## Crystals of space group P3m1 that contain nitrogen: phonon-limited resistivity at 300 K, maximum zone-centre phonon frequency without LO shift and elastic constant C13

Calculations with PBEsol, run in the unnamed plane-wave code, provide the phonon-limited resistivity at 300 K, maximum zone-centre phonon frequency without LO shift and elastic constant C13 of the 11 crystals of space group P3m1 that contain nitrogen listed below.

| crystal | resistivity from phonons at 300 K (μΩ cm) | max. phonon at Γ, no LO shift (cm⁻¹) | C13 (GPa) |
|---|---|---|---|
| Nb4MoCN4 | 37 | 690.24 | 158.59 |
| HfNbCN | 24 | 721.13 | 144.07 |
| Ta3NbN2 | 15 | 583.69 | 217.95 |
| TaNb2CN2 | 19 | 684.47 | 134.64 |
| NbMo2CN2 | 27 | 697.39 | 210.74 |
| TiVMo2N4 | 55 | 636.79 | 189.21 |
| TaNb4CN4 | 21 | 684.63 | 139.97 |
| TaWN | 35 | 529.66 | 286.78 |
| HfTi2CN2 | 21 | 648.17 | 166.43 |
| TiTaCN | 23 | 747.28 | 149.86 |
| Ta3MoN2 | 36 | 565.00 | 242.29 |

The extremes of the elastic constant C13 in this set are TaWN, at 286.78 GPa, and TaNb2CN2, at 134.64 GPa, the former being the highest and the latter the lowest. A higher maximum zone-centre phonon frequency without LO shift is usually accompanied by a lower elastic constant C13 in this table. Not every crystal fits. NbMo2CN2 has a higher maximum zone-centre phonon frequency without LO shift than TaNb2CN2 (697.39 cm⁻¹ against 684.47 cm⁻¹), but a higher elastic constant C13 (210.74 GPa against 134.64 GPa). For the 7 crystals that contain carbon, the elastic constant C13 averages 157.76 GPa. The other crystals have a mean value of 234.06 GPa.